Density of states near the Fermi level, defect formation energy and maximum shift of a host atom of point defects in crystals that contain tin

Here are the density of states near the Fermi level, defect formation energy and maximum shift of a host atom for 15 point defects in crystals that contain tin. All values were calculated with PBEsol, using the unnamed plane-wave code.

| crystal | crystal structure | defect | DOS within 0.4 eV of the Fermi level (states/eV per atom) | defect formation energy (eV) | max. shift of a host atom (Å) |
|---|---|---|---|---|---|
| SiGe3Sn2 | P3m1 | Sn vacancy (site 2 of 2), cell of 23 atoms | 0.291 | 2.2 | 0.592 |
| Y4Sn3 | I-43d | Y vacancy, cell of 27 atoms | 0.595 | 3.1 | 0.322 |
| Si4Ge3SnC2 | Cm | C vacancy (next to 2 Si), cell of 29 atoms | 0.175 | 0.6 | 0.728 |
| Fe3Sn | Fm-3m | Fe-on-Sn antisite, cell of 32 atoms | 0.876 | -0.2 | 0.151 |
| NaSn2 | C2/m | Na interstitial, cell of 25 atoms | 0.228 | 0.5 | 0.790 |
| Re3SnTe4S4 | R3m | Sn-on-Te antisite (next to 2 Re and 1 Sn), cell of 24 atoms | 0.414 | 0.8 | 0.253 |
| Si2Ge3Sn | P3m1 | Sn vacancy, cell of 23 atoms | 0.258 | 1.8 | 0.621 |
| Si2GeSn | P-6m2 | Si vacancy (next to 4 Si), cell of 31 atoms | 0.195 | 2.8 | 0.589 |
| AuSn | Cmcm | Au vacancy, −1.5% biaxial strain in the (11-20) plane, cell of 31 atoms | 0.372 | 0.1 | 0.164 |
| CuPd2Sn | Pmmm | Cu vacancy (next to 8 Pd and 4 Sn), cell of 31 atoms | 0.439 | 0.4 | 0.132 |
| CuAu5Sn6 | C2/m | Sn vacancy (next to 4 Au and 2 Cu), cell of 35 atoms | 0.389 | 1.5 | 0.130 |
| SiGe3Sn4 | Pm | Sn vacancy (site 1 of 4), cell of 31 atoms | 0.287 | 2.5 | 0.576 |
| Pd9Sn2Bi | P4/mmm | Sn-on-Pd antisite (site 3 of 4), cell of 24 atoms | 0.532 | 1.8 | 0.031 |
| InSnPBr | R3m | Sn-on-P antisite, cell of 28 atoms | 0.372 | 0.6 | 0.305 |
| Sn2TeS3 | Ima2 | S vacancy (site 2 of 2), cell of 23 atoms | 0.196 | 1.3 | 0.445 |

The Y vacancy in Y4Sn3 has the highest defect formation energy in the table, 3.1 eV, and the Fe-on-Sn antisite in Fe3Sn the lowest, -0.2 eV. I don't see a clear connection between the defect formation energy and the maximum shift of a host atom in these results. For the 5 crystals that contain germanium, the average defect formation energy is 2.0 eV. For all the others it is 1.0 eV.

The energies refer to neutral defects, with the pure elements as the source and sink for atoms.